## Results for single layers: ionisation energy, electron affinity and band gap

For 9 single layers, the ionisation energy, electron affinity and band gap were calculated with WC using Quantum ESPRESSO. The results are given in the table below. Prior to these calculations, the structures were relaxed with PBEsol.

| crystal | ionisation energy (eV) | electron affinity (eV) | band gap (eV) |
|---|---|---|---|
| CdGeBr6 | 6.89 | 5.353 | 1.54 |
| CdPbBr4 | 6.69 | 3.734 | 2.96 |
| BiSbI6 | 6.18 | 3.897 | 2.29 |
| Pt3Se4S2 | 5.85 | 4.391 | 1.46 |
| ZrSeS | 5.74 | 5.180 | 0.56 |
| Pt3SnSe8 | 5.52 | 4.546 | 0.98 |
| In2Te5 | 4.94 | 3.887 | 1.05 |
| SnS | 4.48 | 3.223 | 1.26 |
| MnBiSbTe4 | 4.45 | 4.081 | 0.37 |

Crystals with a higher ionisation energy generally had a larger band gap, although the trend was not strict. The trend was broken by ZrSeS and SnS: although the ionisation energy was higher for ZrSeS (5.74 eV) than for SnS (4.48 eV), the band gap of ZrSeS was smaller, at 0.56 eV against 1.26 eV. Among these crystals, the band gap reached its maximum of 2.96 eV for CdPbBr4 and its minimum of 0.37 eV for MnBiSbTe4.